**Calculated values of surface energy and work function for films that contain nickel**

This table holds calculated values, not measured ones: the surface energy and work function of 10 films that contain nickel, obtained with PBE in VASP.

```
crystal         crystal structure    film  surface energy (J/m²)  work function (eV)
NiTe2(11-20)            CdI2 type   3.9 Å                  0.380                4.36
Ni2HgSi(110)               P4/mmm  16.1 Å                  0.894                4.64
NiPtSiGe(010)              Pmc2_1  18.0 Å                  1.612                4.68
NiPdRuSi6(100)               I4mm   3.9 Å                  1.124                4.42
NiH(001)                rock salt   9.3 Å                  1.258                4.81
AlNiCu(110)          half-Heusler   5.9 Å                  1.195                4.43
HfNi4As2(001)            P4_2/mnm   9.4 Å                  1.508                4.52
Zn2NiPd(110)                 Pmmm   8.6 Å                  1.234                4.67
Fe3Ni2(010)                  Fmmm   3.8 Å                  2.205                4.67
Ni2B(101)                  I4/mcm   4.9 Å                  2.200                4.94
```

- On the whole, the work function is larger where the surface energy is higher, though not in every case.
- The tendency does not hold for Fe3Ni2(010) and NiH(001). The surface energy of Fe3Ni2(010) is 2.205 J/m² and that of NiH(001) is 1.258 J/m², but the work function of Fe3Ni2(010), 4.67 eV, is smaller than the 4.81 eV of NiH(001).
- The work function ranges from 4.36 eV for NiTe2(11-20) to 4.94 eV for Ni2B(101).